For 12 films with (10-10) faces that contain nitrogen, the minimum direct gap and mean nearest-neighbour distance were calculated with PBEsol in VASP 6.6.1. The values are collected in the following table.

```
crystal            crystal structure                     film  minimum direct gap (eV)  mean nearest-neighbour distance (Å)
AlN(10-10)                  wurtzite                   10.8 Å                      2.8                               1.8403
Sc2Al3InN6(10-10)               P31m                   14.8 Å                      2.1                               1.9230
Ga2BN3(10-10)                      –    8 Å, B at the surface                      2.1                               1.7231
Al5GaN6(10-10)                  P31m                    4.7 Å                      1.9                               1.8300
ScGa2N3(10-10)                     –   8 Å, Sc at the surface                      1.5                               1.9459
AlGa5N6(10-10)                  P31m                    4.8 Å                      1.4                               1.8595
Li3N(10-10)                   P6/mmm                   15.6 Å                      1.1                               2.0047
Al4As3N(10-10)                     –   14 Å, N at the surface                      0.9                               2.2536
Sc2InN3(10-10)                 P-3m1                    5.6 Å                      0.5                               2.0262
ScAlN2(10-10)                   R-3m                    5.3 Å                      0.5                               1.9022
AlIn3N4(10-10)                     –  12 Å, Al at the surface                      0.5                               2.0196
ScInN2(10-10)                   R-3m                    3.8 Å                      0.4                               2.1261
```

A crystal with a larger minimum direct gap usually has a smaller mean nearest-neighbour distance, with some exceptions. Li3N(10-10) and ScAlN2(10-10) run against this tendency. Li3N(10-10) has the larger minimum direct gap of the two (1.1 eV and 0.5 eV), while its mean nearest-neighbour distance is larger (2.0047 Å and 1.9022 Å). Among these crystals, AlN(10-10) has the largest minimum direct gap, at 2.8 eV, and ScInN2(10-10) the smallest, at 0.4 eV.